### Results for films that contain chlorine (minimum direct gap, electron affinity and ionisation energy)

For this table I ran VASP with PBE+D3 on 6 films that contain chlorine and took their minimum direct gap, electron affinity and ionisation energy from the output. The crystal structures I started from were relaxed with PBEsol.

```
crystal          crystal structure    film  minimum direct gap (eV)  electron affinity (eV)  ionisation energy (eV)
Zn2NCl(100)                 Pna2_1   9.1 Å                    1.982                     3.8                   5.681
Rb4HCl3(110)                P4/mmm  16.2 Å                    3.195                     0.9                   3.903
K2Na3Cl5(100)               I4/mmm   6.3 Å                    4.042                     1.8                   5.835
K5Br2Cl3(11-20)               R-3m   9.0 Å                    4.125                     1.5                   5.663
K4NaCl5(001)                  I4/m  12.3 Å                    5.013                     1.2                   6.248
SrClF(11-20)              P6_3/mmc   8.2 Å                    5.297                     1.5                   6.750
```

The spread in minimum direct gap is set by SrClF(11-20), at 5.297 eV, and Zn2NCl(100), at 1.982 eV. As far as I can see, ionisation energy and minimum direct gap tend to rise together here. One case that goes against this is Zn2NCl(100) and Rb4HCl3(110): Zn2NCl(100) has the higher ionisation energy of the two (5.681 eV against 3.903 eV), yet its minimum direct gap of 1.982 eV is smaller than the 3.195 eV of Rb4HCl3(110). I find almost equal ionisation energies for Zn2NCl(100) and K5Br2Cl3(11-20), 5.681 eV and 5.663 eV, yet the minimum direct gap is 1.982 eV for one and 4.125 eV for the other.